For 16 crystals of space group P-43m, the formation energy and band gap were calculated with PBEsol. The calculations were performed with VASP, and the results are collected in the table. The column for the mean atomic mass contains no calculated results, since this quantity is determined by the formula.

```json
[
  {"crystal": "NaAgO", "mean atomic mass (u)": 48.95, "formation energy (eV/atom)": -0.5344, "band gap (eV)": 0.00},
  {"crystal": "Cu4OsN4", "mean atomic mass (u)": 55.60, "formation energy (eV/atom)": 0.5738, "band gap (eV)": 0.00},
  {"crystal": "Nb2Cd3P4", "mean atomic mass (u)": 71.88, "formation energy (eV/atom)": -0.0078, "band gap (eV)": 0.00},
  {"crystal": "Zn4OsN4", "mean atomic mass (u)": 56.42, "formation energy (eV/atom)": 0.4700, "band gap (eV)": 0.00},
  {"crystal": "Li8Al3GaRh4", "mean atomic mass (u)": 38.61, "formation energy (eV/atom)": -0.4540, "band gap (eV)": 0.00},
  {"crystal": "Ga4Bi3Sb", "mean atomic mass (u)": 128.45, "formation energy (eV/atom)": 0.0135, "band gap (eV)": 0.00},
  {"crystal": "Cu4BrCl3", "mean atomic mass (u)": 55.05, "formation energy (eV/atom)": -0.3944, "band gap (eV)": 0.53},
  {"crystal": "Al4SbAs3", "mean atomic mass (u)": 56.81, "formation energy (eV/atom)": -0.3272, "band gap (eV)": 0.63},
  {"crystal": "SrLi3GaTe4", "mean atomic mass (u)": 76.51, "formation energy (eV/atom)": -0.6997, "band gap (eV)": 0.81},
  {"crystal": "Ti4Pt4Si3Ge", "mean atomic mass (u)": 94.06, "formation energy (eV/atom)": -0.9662, "band gap (eV)": 0.87},
  {"crystal": "CaYCu3S4", "mean atomic mass (u)": 49.76, "formation energy (eV/atom)": -0.8250, "band gap (eV)": 1.25},
  {"crystal": "NaLiZn3Te4", "mean atomic mass (u)": 81.83, "formation energy (eV/atom)": -0.4837, "band gap (eV)": 1.26},
  {"crystal": "SiSn3C4", "mean atomic mass (u)": 54.03, "formation energy (eV/atom)": 0.5563, "band gap (eV)": 1.64},
  {"crystal": "Mg4ZrN4", "mean atomic mass (u)": 27.16, "formation energy (eV/atom)": -0.8294, "band gap (eV)": 2.49},
  {"crystal": "Na3CaYS4", "mean atomic mass (u)": 36.24, "formation energy (eV/atom)": -1.3307, "band gap (eV)": 2.98},
  {"crystal": "Na3LiCl4", "mean atomic mass (u)": 27.21, "formation energy (eV/atom)": -1.7623, "band gap (eV)": 4.94}
]
```

The formation energy is highest for Cu4OsN4 (0.5738 eV/atom) and lowest for Na3LiCl4 (-1.7623 eV/atom). The formation energies and band gaps in the table are broadly anticorrelated: crystals with a higher formation energy mostly show a smaller band gap. This trend is not followed by SiSn3C4 and NaAgO. For SiSn3C4, the formation energy is 0.5563 eV/atom and the band gap is 1.64 eV, while for NaAgO they are -0.5344 eV/atom and 0.00 eV. Thus the formation energy of SiSn3C4 is higher, but its band gap is larger. A mean formation energy of -1.0278 eV/atom is obtained for the 4 crystals that contain sodium, compared with -0.2408 eV/atom for the rest.